Data on maximum shift of a host atom and outward shift of the neighbours for point defects in crystals that contain oxygen

This table gives the maximum shift of a host atom and outward shift of the neighbours of 18 point defects in crystals that contain oxygen. Every value was computed with PET-OMat-S+D3(BJ) using UPET 0.3.1.

| crystal | crystal structure | defect | max. shift of a host atom (Å) | mean outward shift of neighbours (Å) |
|---|---|---|---|---|
| LiAlO2 | P4_12_12 | Li-on-Al antisite, cell of 32 atoms | 0.2 | 0.12 |
| MgZnCdO3 | P3m1 | Mg vacancy (site 1 of 2), cell of 35 atoms | 0.3 | 0.29 |
| K2TaNbO6 | Fm-3m | Ta vacancy, cell of 39 atoms | 0.1 | 0.10 |
| ZrO2 | P4_2/nmc | Zr vacancy, cell of 23 atoms | 0.3 | 0.08 |
| Hf2TiVO8 | P2/m | V-on-Hf antisite, cell of 24 atoms | 0.2 | -0.08 |
| BaTiO3 | R3m | Ba vacancy, −1.6% biaxial strain in the (0001) plane, cell of 34 atoms | 0.1 | 0.03 |
| V2O5 | Pmmn | O vacancy (2-fold site), cell of 27 atoms | 2.3 | -0.07 |
| Mg3Zn2O5 | R-3m | Zn-on-Mg antisite (site 1 of 2), cell of 40 atoms | 0.0 | 0.03 |
| MgZn2O3 | Immm | Mg-on-Zn antisite, cell of 30 atoms | 0.0 | -0.03 |
| NaCoO2 | R-3m | O vacancy, cell of 27 atoms | 0.2 | 0.04 |
| MgZnO2 | P3m1 | Mg-on-Zn antisite (site 1 of 2), cell of 32 atoms | 0.0 | -0.02 |
| ZrTi2Pb3O9 | P4mm | Ti vacancy (site 1 of 2), cell of 29 atoms | 0.3 | 0.13 |
| BaZrO3 | cubic perovskite | Zr-on-Ba antisite, cell of 40 atoms | 0.5 | -0.04 |
| ScAl2InO6 | R3 | Sc vacancy, cell of 39 atoms | 0.5 | 0.15 |
| WMoO4 | P-6m2 | W vacancy, cell of 23 atoms | 0.1 | 0.04 |
| Si4SN4O | Cm | N vacancy (site 2 of 2), cell of 29 atoms | 0.3 | -0.08 |
| Al2O3 | R3m | Al vacancy (6-fold site), cell of 34 atoms | 0.3 | 0.23 |
| MgAlGaO4 | Imma | Ga vacancy, cell of 27 atoms | 0.2 | 0.15 |

Sorted by outward shift of the neighbours, the crystals fall in no recognizable order of maximum shift of a host atom. The 4 crystals that contain aluminium have a mean outward shift of the neighbours of 0.16 Å, the others one of 0.03 Å.